The density and volume per atom of crystals that contain thallium

We calculated the density and volume per atom of 10 crystals that contain thallium. The method was PBEsol, and the program was VASP. The results fill the table below. No calculation went into the mean atomic mass. The formula determines it.

| crystal | density (g/cm³) | mean atomic mass (u) | volume per atom (Å³) |
|---|---|---|---|
| Ba2V3Tl5O12 (P-42m) | 4.53 | 74.61 | 27.37 |
| SrTlI3 (cubic perovskite) | 4.54 | 134.54 | 49.26 |
| ZnTlBr3 (cubic perovskite) | 6.23 | 101.89 | 27.16 |
| TlAgS2 (P-4m2) | 6.27 | 94.09 | 24.91 |
| Tl2GeSe4 (P4/mmm) | 7.00 | 113.90 | 27.01 |
| GaTl2As3 (I-4m2) | 7.07 | 117.21 | 27.54 |
| TlPbF3 (cubic perovskite) | 7.67 | 93.71 | 20.28 |
| TlBiSe2 (R-3m) | 8.23 | 142.83 | 28.80 |
| SrTl3 (Cu3Au type) | 10.07 | 175.19 | 28.88 |
| TlAu3 (Cu3Au type) | 17.67 | 198.82 | 18.68 |

At the top for density stands TlAu3, with 17.67 g/cm³. At the bottom stands Ba2V3Tl5O12, with 4.53 g/cm³. As a rule, the mean atomic mass goes up with the density. It is a tendency, not a law. TlPbF3 and SrTlI3 go against the trend. The density is 7.67 g/cm³ for TlPbF3 and 4.54 g/cm³ for SrTlI3. But the mean atomic mass is 93.71 u for TlPbF3 and 134.54 u for SrTlI3, so it is lower for TlPbF3. The atoms of SrTlI3 are heavier than those of TlPbF3. Yet SrTlI3 is the less dense of the two. The reason is space. Each atom of SrTlI3 takes up 49.26 Å³, against 20.28 Å³ in TlPbF3. Similar density does not mean similar mean atomic mass. Ba2V3Tl5O12 and SrTlI3 show this, with a density of 4.53 g/cm³ and 4.54 g/cm³ but a mean atomic mass of 74.61 u and 134.54 u.